Table of density, lattice parameter a and minimum optical phonon frequency, calculated with MACE-MPA-0 in MACE, covering 8 crystals with the fluorite structure that contain hydrogen. The mean atomic mass is not a calculated result but follows from the formula.

```
crystal	mean atomic mass (u)	density (g/cm³)	a (Å)	min. optical phonon at Γ (cm⁻¹)
LaH2	47.0	5.3	5.6185	836
SmH2	50.8	6.5	5.3823	868
YH2	30.3	4.2	5.2214	890
ScH2	15.7	2.9	4.7645	992
HfH2	60.2	11.4	4.7194	964
NbH2	31.6	6.7	4.5528	1095
TiH2	16.6	3.9	4.3983	1049
VH2	17.7	4.7	4.2122	1163
```

- The highest minimum optical phonon frequency in the table is that of VH2 (1163 cm⁻¹), the lowest that of LaH2 (836 cm⁻¹).
- On the whole, crystals with a larger lattice parameter a have a lower minimum optical phonon frequency, though not without exception.
- The trend fails for ScH2 and HfH2. Although the lattice parameter a of ScH2 is larger (4.7645 Å, against 4.7194 Å), its minimum optical phonon frequency is higher, at 992 cm⁻¹ against 964 cm⁻¹.